**Calculated values of elastic constant C11, elastic constant C12 and volume per atom for crystals that contain gallium**

The following table gives calculated values of the elastic constant C11, elastic constant C12 and volume per atom for 13 crystals that contain gallium. All calculations were carried out with LDA in GPAW.

| crystal | structure | C11 (GPa) | C12 (GPa) | volume per atom (Å³) |
|---|---|---|---|---|
| GaN | rock salt | 450 | 179.6 | 9.32 |
| GaInP2 | P-4m2 | 145 | 35.5 | 22.24 |
| GaAlP2 | P3m1 | 163 | 62.5 | 20.08 |
| AlGa3P4 | P-43m | 139 | 68.1 | 20.08 |
| TaGaCu2 | Heusler | 206 | 184.8 | 13.32 |
| ScGaAsP | R3m | 101 | 51.4 | 23.58 |
| GaAlAs2 | P-4m2 | 141 | 30.8 | 22.36 |
| LiGaSe2 | I-42d | 58 | 29.9 | 22.33 |
| GaCuO2 | R-3m | 276 | 102.7 | 10.78 |
| ScGaCu2 | Heusler | 168 | 116.5 | 13.71 |
| Ga3InSb4 | P-4m2 | 94 | 25.5 | 29.04 |
| TiGaCu2 | Heusler | 192 | 155.2 | 12.72 |
| GaIn2SbAs2 | I-4m2 | 101 | 30.3 | 27.35 |

The values of the elastic constant C12 spanned the range between Ga3InSb4, with 25.5 GPa, and TaGaCu2, with 184.8 GPa. Where the volume per atom was larger, the elastic constant C12 was mostly lower. One exception was TaGaCu2: its volume per atom was larger than that of GaCuO2 (13.32 Å³ against 10.78 Å³), yet its elastic constant C12, 184.8 GPa, was higher than the 102.7 GPa of GaCuO2. Averaged over the 4 crystals that contain copper, the elastic constant C12 came to 139.8 GPa, against 57.1 GPa for the remaining crystals.